Here we list lattice parameter a, elastic constant C12 and Young's modulus for 7 crystals of space group P4/mmm that contain sulfur. The calculations used LDA and were run in VASP 6.6.1.

```json
[
  {"crystal": "Pb2SeS", "a (Å)": 4.211, "C12 (GPa)": 66, "Young's modulus (GPa)": 84},
  {"crystal": "Sn2SeS", "a (Å)": 4.105, "C12 (GPa)": 69, "Young's modulus (GPa)": 81},
  {"crystal": "Zn2SeS", "a (Å)": 3.607, "C12 (GPa)": 70, "Young's modulus (GPa)": 121},
  {"crystal": "Ge2SeS", "a (Å)": 3.833, "C12 (GPa)": 71, "Young's modulus (GPa)": 128},
  {"crystal": "NaTaSO2", "a (Å)": 3.898, "C12 (GPa)": 72, "Young's modulus (GPa)": 229},
  {"crystal": "Cd2SeS", "a (Å)": 3.867, "C12 (GPa)": 72, "Young's modulus (GPa)": 97},
  {"crystal": "CaNbSO2", "a (Å)": 3.938, "C12 (GPa)": 112, "Young's modulus (GPa)": 153}
]
```

CaNbSO2 has the highest elastic constant C12 in the table, 112 GPa. Pb2SeS has the lowest elastic constant C12, 66 GPa. The table shows a trend. Where the elastic constant C12 is higher, the Young's modulus is mostly higher. Compare Cd2SeS and Ge2SeS. Cd2SeS has the higher elastic constant C12, 72 GPa against 71 GPa. But its Young's modulus is lower, 97 GPa against 128 GPa. Replacing one element by the next one down its group lowers the elastic constant C12 each time: Ge2SeS 71 GPa, Sn2SeS 69 GPa, Pb2SeS 66 GPa. The elastic constant C12 is almost equal for Ge2SeS and NaTaSO2, at 71 GPa and 72 GPa. The Young's modulus is not: 128 GPa for Ge2SeS, 229 GPa for NaTaSO2.